**Results for crystals of the CsCl type: lattice parameter a and density**

The table below lists the lattice parameter a and density of 13 crystals of the CsCl type, calculated with LDA in GPAW.

```
crystal,a (Å),density (g/cm³)
MnCo,2.78,8.8
CaPd,3.42,6.1
ZnPt,3.00,16.0
GaAg,3.19,9.1
LiF,2.48,2.8
YHg,3.63,10.1
NbRu,3.12,10.6
LaCd,3.81,7.5
SrHg,3.86,8.3
InNi,3.06,10.1
MnAu,3.10,14.0
GaCo,2.82,9.5
ZnAl,3.11,5.1
```

No clear trend linked the lattice parameter a to the density in this set of crystals. The density was highest for ZnPt (16.0 g/cm³) and lowest for LiF (2.8 g/cm³). With almost equal lattice parameters a (3.10 Å and 3.11 Å), MnAu and ZnAl still came out with clearly different densities, 14.0 g/cm³ and 5.1 g/cm³.